Crystals of space group R3: longitudinal speed of sound, transverse speed of sound and minimum optical phonon frequency

This table holds calculated longitudinal speed of sound, transverse speed of sound and minimum optical phonon frequency for 9 crystals of space group R3. The method was CHGNet 0.3.0, and the program the chgnet package.

```
crystal    longitudinal speed of sound (km/s)  transverse speed of sound (km/s)  min. optical phonon at Γ (cm⁻¹)
TiRu2PbO6                               4.763                              1.74                               71
TiAl2BiO6                               5.109                              2.66                               82
Mn2InBiO6                               4.449                              2.12                               91
Fe3TeO6                                 5.125                              2.17                               91
InFe2BiO6                               4.615                              2.43                              100
BaZrFe2O6                               5.283                              2.48                              101
ScFe3O6                                 6.656                              3.31                              134
Li2TiMoO6                               5.096                              2.50                              142
CrFe3O6                                 6.461                              3.31                              147
```

As a tendency, the crystals whose minimum optical phonon frequency is higher also show a higher transverse speed of sound. An exception is found in InFe2BiO6 and TiAl2BiO6: the minimum optical phonon frequency of InFe2BiO6 is higher (100 cm⁻¹ against 82 cm⁻¹), but its transverse speed of sound of 2.43 km/s is lower than the 2.66 km/s of TiAl2BiO6. Among these crystals the minimum optical phonon frequency is highest for CrFe3O6 (147 cm⁻¹) and lowest for TiRu2PbO6 (71 cm⁻¹). These results say nothing about whether every crystal listed can be synthesised. Several exist only on paper.